For 8 crystals that contain selenium, we calculated the band gap and effective hole mass with PW91, using GPAW, and gathered the results in the table. The atomic positions and cell shapes come from an earlier relaxation with rev-vdW-DF2. Mean atomic masses need no calculations of this kind, since the formula fixes them.

```
crystal            band gap (eV)  hole mass (mₑ)  mean atomic mass (u)
W2Mo2Te7Se (P3m1)           0.51            1.35                127.65
WMoTe3Se (C2/m)             0.74            1.83                123.59
Sn4TeSe2S (Pm)              0.51            0.44                 99.06
Ge3SnTeSe3 (Pm)             0.52            0.35                 87.64
Sn3Se5S (P3m1)              0.48            0.71                 87.01
Ge2Sn2Se3S (Pm)             0.71            0.42                 81.46
GeSnSeS (Pmc2_1)            0.45            0.32                 75.59
Ge2SeS (Cc)                 0.90            0.42                 64.07
```

- Crystals with a higher mean atomic mass tend to have a larger effective hole mass as well, though not in every case.
- Ge3SnTeSe3 and Ge2Sn2Se3S go against this trend. Ge3SnTeSe3 has the higher mean atomic mass (87.64 u against 81.46 u), yet its effective hole mass is smaller, at 0.35 mₑ against 0.42 mₑ.
- The 5 crystals that contain tin have a mean effective hole mass of 0.45 mₑ, compared with 1.20 mₑ for the rest.